What follows is a table of 13 point defects in crystals that contain aluminium together with their outward shift of the neighbours and maximum shift of a host atom. The values are not measured but calculated, using EAM as implemented in LAMMPS 22 Jul 2025.

| crystal | crystal structure | defect | mean outward shift of neighbours (Å) | max. shift of a host atom (Å) |
|---|---|---|---|---|
| Al4Ni | I4/m | Al-on-Ni antisite, cell of 30 atoms | 0.06 | 0.1 |
| Al4Ni3 | C2/m | Ni-on-Al antisite (site 2 of 2), cell of 35 atoms | 0.03 | 0.2 |
| Al3Ni | Cmmm | Ni vacancy, cell of 47 atoms | 0.02 | 0.1 |
| Ti3Al | P6_3/mmc | Al-on-Ti antisite, cell of 24 atoms | −0.01 | 0.0 |
| Al3Cu2 | Immm | Cu vacancy, cell of 34 atoms | −0.02 | 0.1 |
| MgAl2 | P-3m1 | Al-on-Mg antisite, cell of 27 atoms | −0.03 | 0.1 |
| Al7Cu | Cmmm | Cu-on-Al antisite (next to 12 Al), cell of 32 atoms | −0.03 | 0.0 |
| Al5Co4Ni | P4/m | Co vacancy, cell of 29 atoms | −0.03 | 0.0 |
| AlCo | P4/mmm | Co vacancy, −0.5% biaxial strain in the (001) plane, cell of 31 atoms | −0.03 | 0.0 |
| Al7Co | P-6m2 | Co-on-Al antisite (site 4 of 4), cell of 32 atoms | −0.04 | 0.1 |
| Al | fcc | Al vacancy, cell of 26 atoms | −0.04 | 0.0 |
| ZrAl3 | I4/mmm | Al-on-Zr antisite, cell of 36 atoms | −0.05 | 0.1 |
| Al3CoNi2 | Cmmm | Ni vacancy, cell of 23 atoms | −0.06 | 0.1 |

If one sets the maximum shift of a host atom against the outward shift of the neighbours, no consistent pattern emerges for these crystals. The 5 crystals that contain nickel have a mean outward shift of the neighbours of 0.00 Å, whereas the others average −0.03 Å. The largest outward shift of the neighbours in the table belongs to the Al-on-Ni antisite in Al4Ni and the smallest to the Ni vacancy in Al3CoNi2, the two values being 0.06 Å and −0.06 Å.